# Calculated density of states near the Fermi level and mean nearest-neighbour distance of crystals of space group R32

For 16 crystals of space group R32, the density of states near the Fermi level and mean nearest-neighbour distance were calculated with PBEsol using VASP, and the results are collected in the following table.

| crystal | DOS within 0.2 eV of the Fermi level (states/eV per atom) | mean nearest-neighbour distance (Å) |
|---|---|---|
| Mg5Au | 0.311 | 3.0027 |
| CuSnO3 | 0.505 | 2.0322 |
| Zr3W3Sb2 | 0.470 | 2.7198 |
| GaAg3O3 | 0.589 | 1.9547 |
| GaInTe3 | 0.157 | 2.8310 |
| YInFe2O6 | 0.612 | 1.9736 |
| InAu5 | 0.304 | 2.8859 |
| Ta3Nb3Ge2 | 1.216 | 2.6299 |
| AlFeO3 | 0.645 | 1.8844 |
| AlAu5 | 0.330 | 2.8518 |
| BaFe2SnO6 | 0.434 | 2.0300 |
| YAuO3 | 0.841 | 2.1757 |
| Mg3V2As3 | 0.449 | 2.6128 |
| AlAg3O3 | 0.491 | 1.9108 |
| Nb3Cr3Si2 | 0.520 | 2.4504 |
| GaAu5 | 0.329 | 2.8592 |

As a rule, though not without exceptions, the crystals whose density of states near the Fermi level is higher are those whose mean nearest-neighbour distance is smaller. Not every pair follows this rule. With 1.216 states/eV per atom against 0.491 states/eV per atom, Ta3Nb3Ge2 has a higher density of states near the Fermi level than AlAg3O3, but its mean nearest-neighbour distance is larger: 2.6299 Å compared with 1.9108 Å.